The change in volume per atom, distance to the site's neighbours and maximum gap near the Fermi level shown below were computed for 7 point defects in crystals that contain gallium using WC in GPAW.

| crystal | crystal structure | defect | change in volume (%) | mean distance to neighbours (Å) | max. gap near the Fermi level (eV) |
|---|---|---|---|---|---|
| GaP | zinc blende | Sn-doped, cell of 32 atoms | 1.754 | 2.525 | 1.28 |
| Ga3InN4 | P3m1 | 6.25% O | 0.863 | 2.065 | 0.32 |
| GaAl3N4 | P3m1 | Ge-doped, cell of 32 atoms | 0.814 | 1.949 | 3.00 |
| Ga3AlAs4 | P-42m | Ge-doped, −1.2% biaxial strain in the (001) plane, cell of 32 atoms | 0.745 | 2.498 | 0.47 |
| GaN | zinc blende | Ge-doped, cell of 32 atoms | 0.731 | 1.908 | 1.44 |
| GaAs | zinc blende | Si-doped, cell of 32 atoms | 0.399 | 2.411 | 0.27 |
| Ga2AsP | R3m | S-doped, cell of 32 atoms | 0.392 | 2.465 | 0.55 |

Within this table, the maximum gap near the Fermi level and the change in volume per atom show no clear relation to each other. At one end of the range stands Sn-doped GaP, with a change in volume per atom of 1.754 %, and at the other S-doped Ga2AsP, with 0.392 %.